Using VASP 6.6.1 with PBEsol, the Fermi velocity, density of states near the Fermi level and minimum optical phonon frequency were calculated for each of 7 crystals that contain aluminium, and the table records the results.

```
crystal             mean Fermi velocity (×10⁵ m/s)  DOS within 0.2 eV of the Fermi level (states/eV per atom)  min. optical phonon at Γ (cm⁻¹)
Al2Mo (Fmmm)                                   6.3                                                       0.57                            61.10
TiAl3 (Cmmm)                                   4.5                                                       0.55                           103.04
AlAg (I4_1/amd)                               10.1                                                       0.35                           103.76
Al2CoCu (P2/m)                                 4.2                                                       0.55                           121.66
LiAlCu2 (Heusler)                             11.0                                                       0.28                           135.68
CrAl3 (Cu3Au type)                             5.6                                                       0.38                           228.65
TiAl2 (fluorite)                               4.1                                                       0.64                           239.71
```

At one end of the range stood TiAl2, with a density of states near the Fermi level of 0.64 states/eV per atom, the highest density of states near the Fermi level in the table. At the other end stood LiAlCu2, with 0.28 states/eV per atom. Crystals with a higher Fermi velocity mostly had a lower density of states near the Fermi level, though the tendency was not strict. For Al2Mo compared with TiAl3, the tendency was reversed. The Fermi velocity was 6.3 ×10⁵ m/s against 4.5 ×10⁵ m/s, while the density of states near the Fermi level was 0.57 states/eV per atom against 0.55 states/eV per atom, so Al2Mo had the higher Fermi velocity and still the higher density of states near the Fermi level.